## Computed volume per atom and net spin moment per atom for crystals that contain erbium

For 9 crystals that contain erbium, we calculated the volume per atom and net spin moment per atom with PBEsol, using VASP 6.6.1. The results are collected in the table below.

| crystal | structure | volume per atom (Å³) | net moment per atom (μB) |
|---|---|---|---|
| ErScC4 | Pmmm | 9.680 | 0.400 |
| ErYV2O8 | I-4 | 11.560 | 0.250 |
| ErZrC2 | R-3m | 13.648 | 0.719 |
| ErYCu2 | Heusler | 19.881 | 0.616 |
| Er2BiO2 | I4/mmm | 19.925 | 1.133 |
| ErP | rock salt | 21.259 | 1.385 |
| ErZrHf2 | Pmm2 | 23.020 | 0.636 |
| ErAs | rock salt | 23.376 | 1.375 |
| ErSb | rock salt | 28.796 | 1.346 |

At the top end of the net spin moment per atom values sits ErP with 1.385 μB. At the bottom end is ErYV2O8 with 0.250 μB. The net spin moment per atom and the volume per atom largely go together in this set: a larger net spin moment per atom usually comes with a larger volume per atom. Compare Er2BiO2 and ErZrHf2. Er2BiO2 has the larger net spin moment per atom, 1.133 μB against 0.636 μB, yet the volume per atom of Er2BiO2, at 19.925 Å³, is smaller than the 23.020 Å³ of ErZrHf2. A second exception is ErP, which has a larger net spin moment per atom than ErSb (1.385 μB against 1.346 μB), yet its volume per atom is smaller than that of ErSb (21.259 Å³ against 28.796 Å³). Down the group, the net spin moment per atom decreases without interruption: ErP 1.385 μB, ErAs 1.375 μB, ErSb 1.346 μB.